The table lists the mean nearest-neighbour distance, formation energy and minimum direct gap of 13 crystals of three elements, calculated with LDA in CP2K 2026.2. The mean atomic mass is not a result of the calculations. It follows directly from the chemical formula.

| crystal | structure | mean nearest-neighbour distance (Å) | formation energy (eV/atom) | mean atomic mass (u) | minimum direct gap (eV) |
|---|---|---|---|---|---|
| MgGeO3 | R-3 | 1.879 | -2.4005 | 29 | 4.3 |
| CsInSe2 | I4/mcm | 2.842 | -0.9207 | 101 | 1.6 |
| Si2PbC3 | I-4m2 | 1.942 | 0.4257 | 50 | 1.4 |
| Si7PbC8 | Pm | 1.880 | 0.0413 | 31 | 1.3 |
| AlIn2P3 | I-4m2 | 2.443 | -0.3482 | 58 | 1.2 |
| TiGeO4 | Cmmm | 1.890 | -2.6866 | 31 | 1.2 |
| In2IBr | Amm2 | 3.062 | -0.8081 | 109 | 0.9 |
| ZnCdTe2 | P3m1 | 2.661 | -0.3735 | 108 | 0.8 |
| AlCuF4 | P-43m | 1.728 | -2.6036 | 28 | 0.5 |
| Cd4HgS5 | Imm2 | 2.512 | -0.5885 | 81 | 0.5 |
| KZnSb | P6_3mc | 2.849 | -0.2940 | 75 | 0.3 |
| Zn5CdO6 | Cm | 1.964 | -1.5225 | 45 | 0.3 |
| Al3P2N | Imm2 | 2.048 | -0.8530 | 26 | 0.2 |

No crystal in the table has a minimum direct gap above that of MgGeO3, which is 4.3 eV, and none has one below that of Al3P2N, which is 0.2 eV. Comparing the minimum direct gap with the mean nearest-neighbour distance, no clear pattern appears in these data. A mean minimum direct gap of 1.9 eV is found for the 3 crystals that contain oxygen, against 0.9 eV for the remaining ones.